## Computed mean nearest-neighbour distance and elastic constant C13 of crystals of space group P-3m1 that contain antimony

For 11 crystals of space group P-3m1 that contain antimony, the mean nearest-neighbour distance and elastic constant C13 were computed with UPET using PET-OMat-S. The values are collected in the table below.

| crystal | mean nearest-neighbour distance (Å) | C13 (GPa) |
|---|---|---|
| Bi2SbTe3 | 3.2116 | 31.4 |
| CaMg2Sb2 | 2.9524 | 21.7 |
| Bi2SbS3 | 2.9329 | 46.9 |
| YbAl2Sb2 | 2.8731 | 32.9 |
| SrCaCu2Sb2 | 2.8450 | 26.5 |
| YMn2Sb2 | 2.7856 | 32.5 |
| CuAuSb2 | 2.7388 | 56.7 |
| CrFeSb2 | 2.6391 | 42.1 |
| Mn3In2Co6Sb | 2.5609 | 85.9 |
| Mn3Ga2Co6Sb | 2.4631 | 99.8 |
| Mn3Al2Co6Sb | 2.4547 | 104.7 |

Of the crystals listed, Bi2SbTe3 has the largest mean nearest-neighbour distance, at 3.2116 Å, and Mn3Al2Co6Sb the smallest, at 2.4547 Å. Crystals with a larger mean nearest-neighbour distance tend to have a lower elastic constant C13. The tendency is not without exceptions. Thus Bi2SbS3 has a larger mean nearest-neighbour distance than YMn2Sb2 (2.9329 Å against 2.7856 Å), yet its elastic constant C13 is higher: 46.9 GPa compared with 32.5 GPa. The series Mn3Al2Co6Sb 2.4547 Å, Mn3Ga2Co6Sb 2.4631 Å, Mn3In2Co6Sb 2.5609 Å descends one group of the periodic table, and the mean nearest-neighbour distance increases steadily along it.